For 10 crystals of space group I-4m2, density and volume per atom were calculated with PBEsol, using SIESTA. The results are collected below. Mean atomic masses are taken from the formulas, not from the calculations.

```
crystal      density (g/cm³)  mean atomic mass (u)  volume per atom (Å³)
MnNiSb                  7.87                 78.46                 16.56
Ga3AsP2                 4.50                 57.67                 21.30
InGeBiS4                5.49                 74.95                 22.68
AlGa2As3                4.68                 65.20                 23.14
GeBi2S4                 6.02                 88.40                 24.38
Al2InAs3                4.39                 65.59                 24.82
GeBi2Se4                6.98                115.21                 27.42
Cd3Hg2Te4Se             6.77                132.78                 32.58
GeBi2Te4                7.28                143.00                 32.64
RbKCuBr4                3.38                 72.53                 35.60
```

No crystal in the table exceeds the density of MnNiSb, 7.87 g/cm³, and none falls below that of RbKCuBr4, 3.38 g/cm³. Density and mean atomic mass mostly change together, with higher densities going along with higher mean atomic masses.

Compare MnNiSb and Cd3Hg2Te4Se. With 7.87 g/cm³, the density of MnNiSb is higher than the 6.77 g/cm³ of Cd3Hg2Te4Se, yet its mean atomic mass, 78.46 u, is lower than 132.78 u. Density is mean atomic mass over volume per atom. For Cd3Hg2Te4Se, the volume per atom is 32.58 Å³, against 16.56 Å³ for MnNiSb. This is why Cd3Hg2Te4Se is the less dense of the two, even though its atoms are heavier. Ga3AsP2 and RbKCuBr4 also run against the trend. The density of Ga3AsP2 is higher (4.50 g/cm³ against 3.38 g/cm³), but the mean atomic mass of Ga3AsP2, 57.67 u, is lower than the 72.53 u found for RbKCuBr4. Although the atoms of RbKCuBr4 are heavier than those of Ga3AsP2, RbKCuBr4 is less dense. The reason is its larger volume per atom, 35.60 Å³ compared with 21.30 Å³. Density is mean atomic mass divided by volume per atom, so the extra volume outweighs the extra mass. The series GeBi2S4 6.02 g/cm³, GeBi2Se4 6.98 g/cm³, GeBi2Te4 7.28 g/cm³ replaces one element by the one below it in its group, and the density increases every time.